For 12 sheets that contain bromine, we calculated the energy above the bulk, band gap and mean nearest-neighbour distance with PBE+D3(BJ) in the unnamed code, and the results are listed in the table.

\begin{tabular}{lrrrr}
\hline
crystal & form & energy above the bulk (J/m²) & band gap (eV) & mean nearest-neighbour distance (Å) \\
\hline
Bi2I5Br & 2 layers & 0.199 & 2.348 & 3.022 \\
HfBrN & single layer & 0.252 & 2.135 & 2.334 \\
AuBr & 5 layers & 0.310 & 1.550 & 2.487 \\
Ti2BrN2Cl & single layer & 0.284 & 0.604 & 2.175 \\
CrBr2 & single layer & 0.246 & 0.456 & 2.529 \\
Ca2CuBr2O2 & 2 layers & 0.354 & 0.000 & 2.386 \\
VBiP2Br2 & single layer & 0.405 & 0.000 & 2.491 \\
MoPBr & 4 layers & 1.139 & 0.000 & 2.490 \\
In2Bi2As3Br3 & 2 layers & 0.493 & 0.000 & 2.742 \\
TaAsBr & 2 layers & 0.653 & 0.000 & 2.606 \\
Sb4As3Br3 & single layer & 0.374 & 0.000 & 2.812 \\
Ti2Br3Cl3 & single layer & 0.244 & 0.000 & 2.478 \\
\hline
\end{tabular}

- Here band gap and energy above the bulk tend to go in opposite directions: where the band gap is larger, the energy above the bulk is mostly lower.
- The tendency does not hold everywhere. Take AuBr and Ti2Br3Cl3: AuBr has the larger band gap, 1.550 eV against 0.000 eV, but its energy above the bulk of 0.310 J/m² is higher than the 0.244 J/m² of Ti2Br3Cl3.
- If we sort the table by energy above the bulk, MoPBr comes out on top with 1.139 J/m² and Bi2I5Br at the bottom with 0.199 J/m².